## The volumes per atom of crystals of three elements

Calculations with MACE 0.3.16 at the MACE-MPA-0 level furnish the volumes per atom of the 16 crystals of three elements collected in the following table. Unlike the other columns, the mean atomic mass is fixed by the formula alone and was not calculated.

| crystal | structure | volume per atom (Å³) | mean atomic mass (u) |
|---|---|---|---|
| AlBN2 | P-4m2 | 8.1 | 16 |
| SnSiO4 | F222 | 17.7 | 35 |
| Ti3NiSi8 | Pm-3m | 16.4 | 36 |
| Cr2TeO6 | P4_2/mnm | 10.8 | 36 |
| WMo3O12 | P4 | 14.5 | 41 |
| EuAl9Co2 | P6/mmm | 17.4 | 43 |
| Nb4VN5 | P-6m2 | 10.5 | 49 |
| ZrCo2Si2 | I4/mmm | 13.6 | 53 |
| Zr2VN | P6_3/mmc | 15.8 | 62 |
| CsCuCl2 | P4/nmm | 28.7 | 67 |
| Zr2NiP | P2_1/m | 16.6 | 68 |
| CaRu2Ge2 | I4/mmm | 18.9 | 77 |
| CrTlS2 | R3m | 22.8 | 80 |
| CeNi2As2 | I4/mmm | 16.7 | 81 |
| Ta5NbC6 | Cmmm | 11.2 | 89 |
| AlW2C | P6_3/mmc | 13.2 | 102 |

Knowing the volume per atom of a crystal in this set would tell one little about its mean atomic mass. Consider Ti3NiSi8 and CeNi2As2. Their volumes per atom are nearly equal, 16.4 Å³ against 16.7 Å³, whereas their mean atomic masses, 36 u against 81 u, are not.